Crystals that contain zirconium: minimum direct gap and volume per atom

For 14 crystals that contain zirconium, the minimum direct gap and volume per atom were computed at the PBEsol level in VASP and are listed here. We did not compute the mean atomic mass. It was obtained from the chemical formula.

| crystal | structure | mean atomic mass (u) | minimum direct gap (eV) | volume per atom (Å³) |
|---|---|---|---|---|
| Zr2HfSiO8 | R-3m | 43.1 | 2.34 | 10.05 |
| Zr2SiGeO8 | I-4 | 34.3 | 4.22 | 10.10 |
| ZrGe3O8 | Pmmm | 36.4 | 1.11 | 10.36 |
| Zr2HfO6 | P-3m1 | 50.8 | 3.69 | 10.74 |
| KScZr2O6 | Amm2 | 36.2 | 3.75 | 13.95 |
| La2Zr2O7 | Fd-3m | 52.0 | 3.86 | 14.07 |
| Ba2Zr3PbO9 | P4/mmm | 60.0 | 3.39 | 14.55 |
| Mg2ZrGeN4 | Cm | 33.6 | 0.19 | 15.22 |
| La2ZrPbO6 | I-42m | 67.2 | 1.28 | 16.30 |
| Zr2HfSnS8 | I-4 | 61.3 | 1.07 | 20.28 |
| ZrHfTi2Se8 | Pm | 83.1 | 0.16 | 21.11 |
| ZrTiSe4 | P2_1/m | 75.8 | 0.19 | 21.20 |
| Zr2HfTiSe8 | P-42m | 86.7 | 0.24 | 22.64 |
| ZrHfSi2Se8 | C222 | 79.8 | 0.56 | 26.01 |

The volume per atom was largest for ZrHfSi2Se8 (26.01 Å³) and smallest for Zr2HfSiO8 (10.05 Å³). On the whole, the volume per atom tended to be larger where the mean atomic mass was higher.

Zr2HfSiO8 and Mg2ZrGeN4 went against the tendency. The mean atomic mass was higher for Zr2HfSiO8 (43.1 u) than for Mg2ZrGeN4 (33.6 u), while the volume per atom of Zr2HfSiO8 (10.05 Å³) was smaller than that of Mg2ZrGeN4 (15.22 Å³). The 4 crystals that contain selenium had a mean volume per atom of 22.74 Å³, the others one of 13.56 Å³.

It was not shown by these calculations that all the crystals can be made. Some of them are only on paper.